## The volume per atom and formation energy of crystals of two elements

The table below lists the volume per atom and formation energy of 9 crystals of two elements, all calculated with WC in Quantum ESPRESSO 7.5.

```
crystal             volume per atom (Å³)  formation energy (eV/atom)
MoO3 (P4/nmm)                      14.04                       -1.95
LaP (rock salt)                    26.79                       -1.57
MgSe (rock salt)                   20.33                       -1.28
LaSi2 (P4_132)                     21.69                       -0.50
Ti3Pd (Pm-3n)                      15.63                       -0.38
GeSe (rock salt)                   21.59                       -0.25
CoTc3 (Cu3Au type)                 13.06                        0.03
NaAs3 (R-3m)                       33.31                        0.37
WAs (wurtzite)                     17.01                        0.43
```

Looking down the volume per atom column, the largest value belongs to NaAs3 (33.31 Å³) and the smallest to CoTc3 (13.06 Å³). The formation energy does not follow the volume per atom in any obvious way across this set of crystals.